Results for crystals of space group Amm2, density and density of states near the Fermi level

For 8 crystals of space group Amm2, density and density of states near the Fermi level were computed with LAK, using VASP, and are collected below. The mean atomic mass is not a calculated result but follows directly from the formula.

```
crystal	mean atomic mass (u)	density (g/cm³)	DOS within 0.2 eV of the Fermi level (states/eV per atom)
Ti2TaPd3Ge3	90	9.2	0.449
Ta2Si3Ge	86	9.5	0.255
Ni3Cu3Sn2	76	9.0	0.537
Ta2Nb3C2N3	71	10.2	0.513
Ca2AlSb	57	3.3	0.539
TiTaSi4	57	6.4	0.412
YNiC2	43	5.7	0.277
TiNbSi4	42	4.8	0.394
```

Sorting by mean atomic mass roughly sorts by density as well, with a higher mean atomic mass usually meaning a higher density. An exception is Ti2TaPd3Ge3 against Ta2Nb3C2N3. Its mean atomic mass is higher (90 u against 71 u), yet its density is lower (9.2 g/cm³ against 10.2 g/cm³). For Ti2TaPd3Ge3 the atoms weigh more on average, yet the density is lower than for Ta2Nb3C2N3. They take up more room: 16.3 Å³ per atom against 11.5 Å³. Of all entries, Ta2Nb3C2N3 comes out with the highest density (10.2 g/cm³) and Ca2AlSb with the lowest density (3.3 g/cm³). Averaged over the 4 crystals that contain tantalum, the density is 8.8 g/cm³. The remaining crystals average 5.7 g/cm³.